The minimum direct gap, ionisation energy and electron affinity of 13 films that contain lead have been calculated with PBEsol, using GPAW. The results are collected in the following table. Before the values were calculated, the structures were relaxed with PBE.

```
crystal,crystal structure,film,minimum direct gap (eV),ionisation energy (eV),electron affinity (eV)
PbF2(010),Pnma,7.8 Å,4.328,6.5,2.2
SrPbTe2(11-20),R-3m,9.4 Å,1.745,4.7,3.1
Pb2SeS(11-20),R-3m,4.3 Å,1.785,4.7,3.1
SrCdPbP2(0001),–,"15 Å, Pb at the surface",0.328,3.5,3.2
SnPbSe2(100),P4/nmm,4.3 Å,1.425,4.7,3.4
SnPbTeSe(11-20),R3m,4.5 Å,1.267,4.7,3.5
PbS(001),rock salt,18.1 Å,1.014,4.6,3.5
SiPbC2(11-20),R3m,6.8 Å,0.272,3.8,3.6
GePb(110),zinc blende,4.6 Å,0.880,4.3,4.0
Pb3SeS2(100),C2/m,19.3 Å,0.409,4.4,4.0
WPbO4(001),I4_1/a,9.2 Å,3.172,7.3,4.1
TiSnPb2O6(100),I4/m,8.5 Å,1.843,5.8,4.2
SiGe2Pb(11-20),R3m,4.2 Å,0.623,4.7,4.3
```

The ionisation energy ranges from 3.5 eV for SrCdPbP2(0001) to 7.3 eV for WPbO4(001). Crystals with a larger minimum direct gap tend to have a higher ionisation energy as well. This tendency is not followed by PbS(001) and SiGe2Pb(11-20). Although PbS(001) has the larger minimum direct gap (1.014 eV, compared with 0.623 eV for SiGe2Pb(11-20)), its ionisation energy of 4.6 eV is lower than the 4.7 eV of SiGe2Pb(11-20).